Computed band gap, surface energy, mean nearest-neighbour distance and ionisation energy for a set of films with (11-20) faces

The following table collects band gap, surface energy, mean nearest-neighbour distance and ionisation energy for 10 films with (11-20) faces. These are calculated values, obtained with PBE using GPAW 26.7.0.

```json
[
  {"crystal": "Y2Se2S(11-20)", "crystal structure": "P-6m2", "film": "8.8 Å", "band gap (eV)": 0.793, "surface energy (J/m²)": 0.6, "mean nearest-neighbour distance (Å)": 2.70, "ionisation energy (eV)": 4.1},
  {"crystal": "Ga2SbAs(11-20)", "crystal structure": "R3m", "film": "6.4 Å", "band gap (eV)": 0.183, "surface energy (J/m²)": 0.5, "mean nearest-neighbour distance (Å)": 2.54, "ionisation energy (eV)": 4.8},
  {"crystal": "B2SbP(11-20)", "crystal structure": "P3m1", "film": "8.7 Å", "band gap (eV)": 0.368, "surface energy (J/m²)": 0.8, "mean nearest-neighbour distance (Å)": 2.00, "ionisation energy (eV)": 4.9},
  {"crystal": "Ga3SbAs2(11-20)", "crystal structure": "P3m1", "film": "6.3 Å", "band gap (eV)": 0.303, "surface energy (J/m²)": 0.5, "mean nearest-neighbour distance (Å)": 2.52, "ionisation energy (eV)": 4.9},
  {"crystal": "CuInS2(11-20)", "crystal structure": "P3m1", "film": "7.9 Å", "band gap (eV)": 0.360, "surface energy (J/m²)": 0.3, "mean nearest-neighbour distance (Å)": 2.34, "ionisation energy (eV)": 4.9},
  {"crystal": "In2SbAs(11-20)", "crystal structure": "P3m1", "film": "6.8 Å", "band gap (eV)": 0.771, "surface energy (J/m²)": 0.3, "mean nearest-neighbour distance (Å)": 2.71, "ionisation energy (eV)": 5.0},
  {"crystal": "LiGaAsI(11-20)", "crystal structure": "R3m", "film": "10.4 Å", "band gap (eV)": 1.047, "surface energy (J/m²)": 0.3, "mean nearest-neighbour distance (Å)": 2.56, "ionisation energy (eV)": 5.0},
  {"crystal": "AlAgO2(11-20)", "crystal structure": "R-3m", "film": "4.4 Å", "band gap (eV)": 1.479, "surface energy (J/m²)": 1.2, "mean nearest-neighbour distance (Å)": 1.89, "ionisation energy (eV)": 5.3},
  {"crystal": "AlAs(11-20)", "crystal structure": "wurtzite", "film": "8.1 Å", "band gap (eV)": 1.741, "surface energy (J/m²)": 0.6, "mean nearest-neighbour distance (Å)": 2.45, "ionisation energy (eV)": 5.5},
  {"crystal": "Al2AsP(11-20)", "crystal structure": "P3m1", "film": "4.0 Å", "band gap (eV)": 2.097, "surface energy (J/m²)": 0.6, "mean nearest-neighbour distance (Å)": 2.34, "ionisation energy (eV)": 5.8}
]
```

There is a tendency in the table for the band gap to be larger where the ionisation energy is higher. The tendency is not without exceptions. Compare Ga3SbAs2(11-20) with Y2Se2S(11-20): the ionisation energy of Ga3SbAs2(11-20), 4.9 eV, is higher than the 4.1 eV of Y2Se2S(11-20), and yet the band gap of Ga3SbAs2(11-20), 0.303 eV, is smaller than that of Y2Se2S(11-20), 0.793 eV.